**How crystals that contain phosphorus compare in density and density of states near the Fermi level**

Each of the 14 crystals that contain phosphorus in this table has its density and density of states near the Fermi level from an r2SCAN+SOC calculation run in the unnamed code.

```
crystal,density (g/cm³),DOS within 0.2 eV of the Fermi level (states/eV per atom)
In2PN (R3m),5.60,0.1
ScP (rock salt),3.35,0.1
ZrZn4As2P2 (P4/mmm),5.29,0.1
TaSiP (P4/nmm),8.81,0.2
TaP (P-62m),9.86,0.3
YRu2P2 (I4/mmm),7.54,0.3
MoP (WC type),7.31,0.4
ThP2 (P4/nmm),7.37,0.4
TaNbP2 (Pmma),8.66,0.6
TaP (P6_3/mmc),11.06,0.6
Ta2P3 (P-6m2),8.93,0.6
TaNbP2 (P4/mmm),8.64,0.7
Ba3P (P6_3/mcm),3.12,0.9
VP (P6_3/mmc),4.97,0.9
```

No clear link between density and density of states near the Fermi level emerges from these rows. The density of TaSiP is 8.81 g/cm³, almost that of TaNbP2 (Pmma), 8.66 g/cm³. Their densities of states near the Fermi level, 0.2 states/eV per atom and 0.6 states/eV per atom, are clearly apart.